**Comparing minimum direct gaps among crystals that contain indium**

The following table gives calculated values for the minimum direct gaps of 18 crystals that contain indium. The calculations were carried out in ABINIT with PW91. The geometry of each crystal was fixed in advance by a relaxation with PBEsol. Only the mean atomic mass is not a calculated quantity here, as it follows from the formula.

```
crystal	structure	mean atomic mass (u)	minimum direct gap (eV)
InAlSb2	R3m	96.3	0.42
AlInAs2	R3m	72.9	0.56
AlIn3As2P2	Cm	72.9	0.61
Cs2InAgCl6	Fm-3m	70.1	0.88
Al3In2As2P3	R3m	55.3	1.44
ZnIn4CdO8	F-43m	54.6	1.22
GaInN2	P3m1	53.1	0.40
AlInP2	Cm	50.9	1.62
AlInP2	R3m	50.9	1.61
YSc2In3N6	P3m1	50.6	1.58
YScInN3	P3m1	48.5	2.05
GaInO3	P6_3/mmc	46.5	1.82
InAlN2	R3m	42.5	0.91
InAlN2	P3m1	42.5	1.04
ScInO3	P6_3/mmc	41.6	2.40
Al2Ga3InN6	Cm	38.5	1.83
AlInO3	R3c	38.0	2.47
Al3InO6	R3	29.2	3.84
```

In most cases, a crystal whose mean atomic mass is higher has a minimum direct gap that is smaller. The trend does not hold for AlInP2 (Cm) and InAlN2 (R3m). Although the mean atomic mass of AlInP2 (Cm) is higher (50.9 u compared with 42.5 u), its minimum direct gap of 1.62 eV is larger than the 0.91 eV of InAlN2 (R3m). One more exception can be observed. Here AlInP2 (R3m) shows a higher mean atomic mass than InAlN2 (P3m1), with 50.9 u against 42.5 u, while the minimum direct gap of AlInP2 (R3m) (1.61 eV) is larger than that of InAlN2 (P3m1) (1.04 eV).